The table lists the elastic constant C33, elastic constant C12, Young's modulus and elastic constant C13 of 12 crystals of three elements. All values were calculated with MACE-MPA-0 in MACE.

```
crystal,structure,C33 (GPa),C12 (GPa),Young's modulus (GPa),C13 (GPa)
WMo7N8,P-6m2,864.5,293,540.9,248.6
TaNbC2,P4/mmm,707.6,288,504.9,185.2
Co2NiRh,R-3m,351.2,143,272.7,108.2
LuSc3O6,R3,235.6,136,211.2,97.7
Mg3CdO4,P-4m2,126.3,44,100.4,89.3
Zr6TiTe2,P-62m,144.3,83,108.5,87.6
Al2CoCu,R3m,216.6,104,121.6,81.5
LiAlO2,P4_12_12,168.8,62,134.8,63.9
MnFeGe4,I422,168.1,43,121.9,53.3
Mg5ZnS6,P4/mmm,120.5,35,115.6,43.4
Si6SnPb,R3m,93.3,54,62.5,36.8
Mg4TeSe3,R3m,81.4,34,44.8,30.9
```

In most cases, the crystal with the higher elastic constant C33 also has the higher Young's modulus. Mg3CdO4 and Mg5ZnS6 go against this tendency. The elastic constant C33 of Mg3CdO4 is higher, at 126.3 GPa against 120.5 GPa. Yet its Young's modulus is lower, at 100.4 GPa against 115.6 GPa. WMo7N8 has the highest Young's modulus in the table, at 540.9 GPa. Mg4TeSe3 has the lowest, at 44.8 GPa. 3 crystals in the table contain magnesium. Their mean Young's modulus is 86.9 GPa. The mean for the other crystals is 231.0 GPa.